For 9 crystals of space group P4/nmm, I calculated the c-axis product of resistivity and mean free path, basal-plane Drude plasma energy and lattice parameter a with PBE, using VASP 6.6.1. The values are collected below.

```
crystal  c-axis product of resistivity and mean free path (×10⁻¹⁶ Ω m²)  basal-plane Drude plasma energy (eV)  a (Å)
PtRh                                                               5.77                                   7.6  2.750
CuPt                                                              13.60                                   7.1  2.767
AlCu                                                               7.97                                   8.7  2.869
AlAg                                                              12.61                                   9.1  2.871
TiCd                                                              20.46                                   4.4  2.908
HfCd                                                              19.17                                   4.8  3.070
VW                                                                 6.20                                   7.0  3.097
ZrCd                                                              16.35                                   4.8  3.116
WMo                                                                8.21                                   7.3  3.173
```

The basal-plane Drude plasma energy and the c-axis product of resistivity and mean free path broadly move in opposite directions. Crystals with a higher basal-plane Drude plasma energy mostly have a smaller c-axis product of resistivity and mean free path. Compare AlAg with VW. The basal-plane Drude plasma energy is 9.1 eV for AlAg and 7.0 eV for VW, so it is higher for AlAg, yet the c-axis product of resistivity and mean free path of AlAg, 12.61 ×10⁻¹⁶ Ω m², is larger than the 6.20 ×10⁻¹⁶ Ω m² of VW. Of the crystals listed, 3 contain cadmium. Their mean c-axis product of resistivity and mean free path is 18.66 ×10⁻¹⁶ Ω m², while the others have a mean of 9.06 ×10⁻¹⁶ Ω m².